PBEsol calculations in the unnamed code give the elastic constant C11, shear modulus and electron mean free path at 300 K of the 7 crystals that contain zirconium listed here.

| crystal | structure | C11 (GPa) | shear modulus (GPa) | electron mean free path at 300 K (nm) |
|---|---|---|---|---|
| ZrHfTi2N4 | P4/mmm | 515.3 | 181 | 3.49 |
| ZrHf2VN4 | P3m1 | 498.6 | 143 | 2.47 |
| ZrHfAlN3 | I4mm | 520.3 | 190 | 7.66 |
| ZrTaB2 | P4/mmm | 376.4 | 132 | 16.56 |
| Zr2RuB | P6_3/mmc | 185.1 | 45 | 1.81 |
| ZrHfTiN3 | P3m1 | 490.5 | 172 | 4.85 |
| LaZrN2 | R-3m | 334.2 | 123 | 8.40 |

Of all entries, ZrTaB2 has the longest electron mean free path at 300 K (16.56 nm) and Zr2RuB the shortest (1.81 nm). In this table, shear modulus and electron mean free path at 300 K show no clear relation.